## Computed work function, density of states near the Fermi level and surface energy: films with (11-20) faces that contain silicon

The table lists work function, density of states near the Fermi level and surface energy for 6 films with (11-20) faces that contain silicon, calculated with PBEsol in Quantum ESPRESSO.

| crystal | crystal structure | film | work function (eV) | DOS within 0.2 eV of the Fermi level (states/eV per atom) | surface energy (J/m²) |
|---|---|---|---|---|---|
| BaSi2(11-20) | P6/mmm | 4.1 Å | 3.34 | 0.4 | 0.667 |
| CaSi2(11-20) | CdI2 type | 7.8 Å | 3.89 | 0.3 | 0.870 |
| CoNi2Si6(11-20) | P-3m1 | 3.8 Å | 4.68 | 0.4 | 1.655 |
| Si2C(11-20) | P3m1 | 4.8 Å | 5.15 | 0.4 | 1.662 |
| ScAuSi(11-20) | P-6m2 | 8.4 Å | 4.39 | 0.6 | 1.715 |
| NiPd2IrSi2(11-20) | P3m1 | 5.9 Å | 4.89 | 0.5 | 1.968 |

The density of states near the Fermi level and the surface energy tend to rise together: a higher density of states near the Fermi level mostly comes with a higher surface energy. BaSi2(11-20) does not fit this trend. Its density of states near the Fermi level is higher than that of CaSi2(11-20) (0.4 states/eV per atom against 0.3 states/eV per atom), yet its surface energy is lower (0.667 J/m² against 0.870 J/m²). Density of states near the Fermi level ranges from 0.3 states/eV per atom for CaSi2(11-20) to 0.6 states/eV per atom for ScAuSi(11-20).